# Calculated mean nearest-neighbour distance, transverse speed of sound and Young's modulus for crystals that contain cadmium

We report the mean nearest-neighbour distance, transverse speed of sound and Young's modulus of 10 crystals that contain cadmium. Each value was calculated with r2SCAN, as implemented in the unnamed code.

```
crystal             mean nearest-neighbour distance (Å)  transverse speed of sound (km/s)  Young's modulus (GPa)
ZnCd3O4 (Pm-3m)                                  2.3106                             2.680                 151.07
CdO (rock salt)                                  2.3530                             2.552                 142.85
Cd4S3O (Pm-3m)                                   2.6489                             2.549                 106.37
Cd3Pd (Cu3Au type)                               2.9709                             1.637                  73.06
GaCdBiTe (R3m)                                   2.7425                             1.725                  49.54
ZnCd3Te2S2 (Cmm2)                                2.5279                             1.823                  47.30
CdCu2SnTe4 (Aem2)                                2.6211                             1.651                  43.37
CdSe (wurtzite)                                  2.6555                             1.643                  40.67
CdTe (zinc blende)                               2.8396                             1.578                  37.84
HgCdTe2 (Cm)                                     2.8393                             1.438                  37.11
```

The Young's modulus mostly increases together with the transverse speed of sound. The trend does not hold for ZnCd3Te2S2 and Cd3Pd. Although the transverse speed of sound of ZnCd3Te2S2 is higher (1.823 km/s compared with 1.637 km/s), its Young's modulus is lower, at 47.30 GPa against 73.06 GPa. Separating the 3 crystals that contain oxygen from the rest gives a mean Young's modulus of 133.43 GPa for this group and 46.98 GPa for the remainder.